## Calculated elastic constant C11, bulk modulus, shear modulus and lattice parameter a of crystals with the bcc structure

Here we look at 6 crystals with the bcc structure. For each one, the table gives the elastic constant C11, bulk modulus, shear modulus and lattice parameter a, calculated with MEAM using LAMMPS.

```
crystal  C11 (GPa)  bulk modulus (GPa)  shear modulus (GPa)  a (Å)
Mg              47               37.50                18.68   3.57
Nb             243              173.12                31.96   3.30
V              233              158.85                52.25   3.00
Cr             344              191.44               124.31   2.88
Fe             242              173.44                86.20   2.86
Co             241              196.86                79.22   2.81
```

The highest elastic constant C11 belongs to Cr (344 GPa), and the lowest to Mg (47 GPa). There is a tendency here: a higher shear modulus usually goes along with a higher elastic constant C11. Here is one case that does not fit: the shear modulus is 79.22 GPa for Co and 31.96 GPa for Nb, while the elastic constant C11 is 241 GPa for Co and 243 GPa for Nb, so Co has the lower elastic constant C11 of the two.